### Worked example: density of states near the Fermi level and work function of films with (100) faces

The table below lists the calculated density of states near the Fermi level and work function of 11 films with (100) faces, obtained with r2SCAN in GPAW 26.7.0. All geometries come from an earlier relaxation with PBEsol.

| crystal | crystal structure | film | DOS within 0.2 eV of the Fermi level (states/eV per atom) | work function (eV) |
|---|---|---|---|---|
| Al3Cu2Ir(100) | Cmmm | 8.4 Å | 0.25 | 4.67 |
| WMoSi4(100) | Cmmm | 6.8 Å | 0.58 | 4.24 |
| Ba4Sr(100) | I4/m | 16.2 Å | 1.19 | 2.31 |
| TaMoC2(100) | Imm2 | 4.4 Å | 0.64 | 4.10 |
| MoP2(100) | C2/m | 7.4 Å | 0.41 | 4.72 |
| MgSc2Ga2(100) | P4/mbm | 14.5 Å | 0.71 | 3.60 |
| Re2SiGe(100) | P2_1 | 9.6 Å | 0.61 | 4.53 |
| CoPdGe2(100) | Pmn2_1 | 8.5 Å | 0.56 | 4.57 |
| TiCd(100) | P4/nmm | 5.7 Å | 1.05 | 3.69 |
| Ti2SiGe(100) | C2/m | 4.4 Å | 0.39 | 3.61 |
| NbWSi2As2(100) | – | 8 Å, As at the surface | 0.46 | 4.81 |

The work function ranges from 2.31 eV for Ba4Sr(100) up to 4.81 eV for NbWSi2As2(100). If the rows are compared pairwise, the one with the higher density of states near the Fermi level usually has the smaller work function. Against the tendency, Re2SiGe(100) combines a higher density of states near the Fermi level than Ti2SiGe(100) (0.61 states/eV per atom against 0.39 states/eV per atom) with a work function that is larger (4.53 eV against 3.61 eV).